# Computed volume per atom and density for a set of crystals that contain nitrogen

Listed below are the volume per atom and density of 15 crystals that contain nitrogen, each computed at the PBEsol level with VASP 6.6.1.

```json
[
  {"crystal": "Be2CdN2", "structure": "P-3m1", "volume per atom (Å³)": 8.862, "density (g/cm³)": 5.9},
  {"crystal": "MoSiN2", "structure": "P6_3/mmc", "volume per atom (Å³)": 8.888, "density (g/cm³)": 7.1},
  {"crystal": "Nb4CrC2N3", "structure": "P-6m2", "volume per atom (Å³)": 10.278, "density (g/cm³)": 7.9},
  {"crystal": "Nb3RuN4", "structure": "P3m1", "volume per atom (Å³)": 10.489, "density (g/cm³)": 8.6},
  {"crystal": "Sc5AlN6", "structure": "C2/m", "volume per atom (Å³)": 10.760, "density (g/cm³)": 4.3},
  {"crystal": "Zr3Hf2N5", "structure": "Immm", "volume per atom (Å³)": 11.616, "density (g/cm³)": 10.0},
  {"crystal": "Nb3MoCN2", "structure": "I4mm", "volume per atom (Å³)": 11.640, "density (g/cm³)": 8.5},
  {"crystal": "Al5Ga5C6N2", "structure": "P3m1", "volume per atom (Å³)": 11.694, "density (g/cm³)": 4.6},
  {"crystal": "Sc5In3N8", "structure": "Cmm2", "volume per atom (Å³)": 11.724, "density (g/cm³)": 6.0},
  {"crystal": "GaIn3N4", "structure": "P2/m", "volume per atom (Å³)": 11.851, "density (g/cm³)": 8.2},
  {"crystal": "ScAl2GaInN5", "structure": "Cm", "volume per atom (Å³)": 12.253, "density (g/cm³)": 4.8},
  {"crystal": "Zr3HfTi2N4", "structure": "Cm", "volume per atom (Å³)": 13.095, "density (g/cm³)": 7.7},
  {"crystal": "YAl3PN3", "structure": "Cm", "volume per atom (Å³)": 13.972, "density (g/cm³)": 3.6},
  {"crystal": "Hf3TiN2", "structure": "Amm2", "volume per atom (Å³)": 14.284, "density (g/cm³)": 11.8},
  {"crystal": "AlGa3Sb4N8", "structure": "P3m1", "volume per atom (Å³)": 14.976, "density (g/cm³)": 5.8}
]
```

The data gave no indication that the volume per atom and the density were related. Densities were calculated by dividing the mean atomic mass (in u) by the volume per atom (in Å³) and multiplying by 1.6605, which gives g/cm³.